# Results for density, minimum direct gap and lattice parameter a of crystals with the fluorite structure

The table lists the density, minimum direct gap and lattice parameter a of 7 crystals with the fluorite structure, as calculated with rSCAN in GPAW.

| crystal | density (g/cm³) | minimum direct gap (eV) | a (Å) |
|---|---|---|---|
| TiO2 | 4.815 | 2.21 | 4.79 |
| SrH2 | 2.998 | 3.23 | 5.83 |
| PbF2 | 7.968 | 4.97 | 5.89 |
| BaCl2 | 3.486 | 6.01 | 7.35 |
| BaF2 | 4.888 | 7.42 | 6.20 |
| SrF2 | 4.326 | 7.69 | 5.78 |
| CaF2 | 3.265 | 8.31 | 5.42 |

Across these crystals, the lattice parameter a gives no clear indication of the density. Although SrH2 and PbF2 have almost equal lattice parameters a (5.83 Å and 5.89 Å), their densities are clearly different, at 2.998 g/cm³ and 7.968 g/cm³. Of all entries, PbF2 has the highest density, at 7.968 g/cm³, while SrH2 has the lowest, at 2.998 g/cm³.